The following table covers 7 crystals that contain indium. The shear modulus, minimum optical phonon frequency and volume per atom given there were calculated in MACE with MACE-MPA-0.

| crystal | structure | shear modulus (GPa) | min. optical phonon at Γ (cm⁻¹) | volume per atom (Å³) |
|---|---|---|---|---|
| AlGa3In4N8 | P-4 | 63 | 95 | 13.5 |
| Al2Ga3InP6 | Cm | 41 | 64 | 21.8 |
| InNi2Sb | Pmn2_1 | 27 | 80 | 16.8 |
| Mn2In8CuAg | P422 | 20 | 41 | 21.5 |
| In3Ni5AgAu7 | Amm2 | 16 | 27 | 16.5 |
| Ga4In2Au3 | P-3m1 | 13 | 26 | 21.6 |
| TiAlIn2SbAs3 | Cm | 12 | 36 | 28.2 |

Crystals with a higher minimum optical phonon frequency tend, on the whole, to have a higher shear modulus as well. An exception can be seen in InNi2Sb, whose minimum optical phonon frequency (80 cm⁻¹) is higher than that of Al2Ga3InP6 (64 cm⁻¹), while its shear modulus (27 GPa) is lower than that of Al2Ga3InP6 (41 GPa).